**Crystals that contain tin: calculated Young's modulus, Debye temperature and volume per atom**

Gathered in the table are 7 crystals that contain tin, together with their Young's modulus, Debye temperature and volume per atom as calculated with UPET using PET-OMat-S+D3(BJ). The mean atomic mass requires no calculation, since it is fixed by the formula of each crystal.

| crystal | Young's modulus (GPa) | mean atomic mass (u) | elastic Debye temperature (K) | volume per atom (Å³) |
|---|---|---|---|---|
| Cs4Sn3PbBr12 (Im-3m) | 24 | 103 | 141.7 | 40.04 |
| Cs4SnPb3Br12 (Im-3m) | 22 | 112 | 132.5 | 41.12 |
| Si3SnC4 (P-43m) | 358 | 31 | 840.5 | 11.53 |
| Rb2SnBr6 (Fm-3m) | 18 | 85 | 130.3 | 34.08 |
| Ge3Sn3N8 (R3) | 138 | 49 | 412.1 | 13.24 |
| Cd2GeSnP4 (Aem2) | 80 | 68 | 296.6 | 23.80 |
| Ge3Sn3N8 (Imm2) | 292 | 49 | 598.8 | 11.71 |

Rb2SnBr6 has the lowest Debye temperature in the table, 130.3 K, whereas that of Si3SnC4, 840.5 K, is the highest. Without a single exception, the ranking by Young's modulus reproduces the ranking by Debye temperature. Those 3 crystals in the table that contain bromine show a mean Debye temperature of 134.8 K, the rest one of 537.0 K.